### Comparing films that contain selenium by ionisation energy, band gap and electron affinity

Using HSEsol in VASP 6.6.1, we calculated the ionisation energy, band gap and electron affinity of 14 films that contain selenium, and the results are collected in the table below. The structures used here come from an earlier relaxation with PBE, a different method from the one used for the values.

```
crystal            crystal structure                     film  ionisation energy (eV)  band gap (eV)  electron affinity (eV)
GaCuSe2(110)                   I-42d                    6.0 Å                    6.14            1.6                    4.54
Cd2TeSe(11-20)                  P3m1                    6.8 Å                    6.21            2.4                    3.80
Hg2SeS(11-20)                   P3m1                    6.5 Å                    6.35            1.9                    4.46
Mg4Te3Se(010)                     Cm                   11.3 Å                    6.47            3.2                    3.27
CdSe(110)                zinc blende                   11.0 Å                    6.33            2.0                    4.33
Zn2SeS(10-10)                 P6_3mc                    6.8 Å                    6.39            2.6                    3.79
Cu6Ag2SeO3(0001)                   –  12 Å, Se at the surface                    6.03            2.1                    3.89
Mg2SeS(11-20)                   P3m1                   10.3 Å                    6.94            3.8                    3.12
Sn2Sb2Se5(010)                    Cm                    5.9 Å                    5.37            1.8                    3.58
SnPb2SeS2(11-20)                P3m1                    6.4 Å                    4.73            0.9                    3.83
CdHgSeS(11-20)                  P3m1                    6.5 Å                    6.42            2.2                    4.18
Hg2TeSe(11-20)                  P3m1                    9.1 Å                    5.86            1.3                    4.56
BiSeI(010)                      Pnma                    4.2 Å                    6.61            2.8                    3.86
Ge2SnTeSe2(11-20)               P3m1                    6.2 Å                    5.22            1.0                    4.24
```

Of all the crystals here, Mg2SeS(11-20) has the largest band gap, at 3.8 eV, and SnPb2SeS2(11-20) the smallest band gap, at 0.9 eV. Where the ionisation energy is higher, the band gap is usually larger as well. The comparison of Hg2SeS(11-20) with Cd2TeSe(11-20) goes against the trend. With 6.35 eV to 6.21 eV, Hg2SeS(11-20) has the higher ionisation energy, but with 1.9 eV to 2.4 eV, its band gap is the smaller of the two. The 3 crystals that contain tin have a mean band gap of 1.2 eV, against 2.4 eV for the rest.